## Table of net spin moment per atom outside the frozen 4f shells, formation energy and volume per atom for crystals that contain europium

Here you'll find 7 crystals that contain europium. For each, the net spin moment per atom outside the frozen 4f shells, formation energy and volume per atom were calculated with PBE+U in VASP.

| crystal | net moment per atom, without frozen 4f (μB) | formation energy (eV/atom) | volume per atom (Å³) |
|---|---|---|---|
| Eu2Tb3Si3B (P6_3/mcm) | 0.0 | -0.341 | 24.10 |
| EuErLuO4 (Pnma) | 1.0 | -3.798 | 14.29 |
| EuEr4Rh6Sn18 (F-43m) | 0.2 | -0.546 | 23.70 |
| PrEu2Al7Ga4 (Immm) | 0.0 | -0.358 | 20.67 |
| EuTmNiAs2 (P6_3mc) | 1.4 | -1.077 | 22.12 |
| SmEu2Ga11 (C2/m) | 0.0 | -0.422 | 20.74 |
| Eu2Ho2C5 (Pbam) | 0.0 | -0.008 | 17.84 |

Among these, Eu2Ho2C5 has the highest formation energy (-0.008 eV/atom) and EuErLuO4 has the lowest formation energy (-3.798 eV/atom). There is a general tendency here: the net spin moment per atom outside the frozen 4f shells is mostly smaller where the formation energy is higher. EuTmNiAs2 doesn't follow this tendency: its formation energy is higher than that of EuErLuO4 (-1.077 eV/atom against -3.798 eV/atom), yet its net spin moment per atom outside the frozen 4f shells is larger (1.4 μB against 1.0 μB).

Whether every one of these crystals can be made is not something these calculations show. A few exist only on paper.